Films with (010) faces: minimum direct gap, ionisation energy and surface energy

Below are the minimum direct gap, ionisation energy and surface energy for 9 films with (010) faces. All values were calculated with r2SCAN using VASP 6.6.1.

```
crystal         crystal structure    film  minimum direct gap (eV)  ionisation energy (eV)  surface energy (J/m²)
Pb3Se2S(010)                 Immm   9.1 Å                    1.129                    4.62                  0.278
BaTiAg2S4(010)               I222  10.5 Å                    1.048                    5.64                  0.279
Ga3AlN4(010)                   Cm   6.3 Å                    2.441                    6.06                  2.075
ZnCdSeS(010)               Pmc2_1   7.0 Å                    2.216                    5.98                  0.408
Sc3AlInN5(010)               Imm2   9.0 Å                    1.336                    4.09                  1.139
SrCaZn4P4(010)               C2/m   4.0 Å                    1.976                    4.44                  0.747
YScN2(010)                   C2/m  14.9 Å                    0.679                    3.04                  2.453
Ga3Sb2P(010)                 Imm2  18.7 Å                    0.632                    4.72                  0.564
AlAgO2(010)                Pna2_1   3.4 Å                    1.936                    6.30                  1.473
```

Sorting by minimum direct gap does not bring the surface energy into any recognisable order for this set. At the top of the range of surface energy is YScN2(010) with 2.453 J/m². At the bottom is Pb3Se2S(010) with 0.278 J/m². Grouping the crystals helps here: the 3 that contain nitrogen have a mean surface energy of 1.889 J/m², the rest a mean of 0.625 J/m².